Below you will find density, mean nearest-neighbour distance and formation energy of 9 crystals that contain boron. The numbers come from SevenNet-0 calculations run in SevenNet. The mean atomic mass column is worked out from the formula and is not an output of the calculations.

| crystal | density (g/cm³) | mean nearest-neighbour distance (Å) | mean atomic mass (u) | formation energy (eV/atom) |
|---|---|---|---|---|
| Al5BN6 (P3m1) | 3.212 | 1.812 | 19.1 | -1.2540 |
| Ag6Si2B (P-62m) | 7.910 | 2.545 | 79.4 | 0.3973 |
| WB3 (R-3m) | 9.614 | 1.880 | 54.1 | -0.3182 |
| YBO3 (R-3c) | 5.666 | 1.874 | 29.5 | -2.2885 |
| CaAlSnBO6 (R3) | 3.950 | 1.682 | 29.3 | -2.4179 |
| GaAg2BC2 (P-6m2) | 7.429 | 2.122 | 53.4 | 0.9011 |
| FeNiB2 (Pmc2_1) | 7.168 | 1.936 | 34.0 | -0.3192 |
| AlInB2N4 (P3m1) | 4.864 | 1.688 | 27.4 | -0.4197 |
| Sc9In2SnB3 (P-3m1) | 4.216 | 2.531 | 52.4 | -0.5188 |

In most cases a higher mean atomic mass goes along with a higher density. The trend breaks for Sc9In2SnB3 and YBO3. With 52.4 u against 29.5 u, the mean atomic mass of Sc9In2SnB3 is higher, while its density of 4.216 g/cm³ is lower than the 5.666 g/cm³ of YBO3.

For Sc9In2SnB3, the larger volume per atom (20.62 Å³, versus 8.66 Å³ for YBO3) is what makes it less dense, even though its atoms are heavier on average. GaAg2BC2 and Sc9In2SnB3 have nearly the same mean atomic mass (53.4 u and 52.4 u), but their values for density differ clearly: 7.429 g/cm³ against 4.216 g/cm³. Crystals that contain aluminium (3 of them) average 4.009 g/cm³ in density, compared with 7.001 g/cm³ for the remainder. Of all the crystals listed, WB3 has the highest density (9.614 g/cm³) and Al5BN6 the lowest (3.212 g/cm³).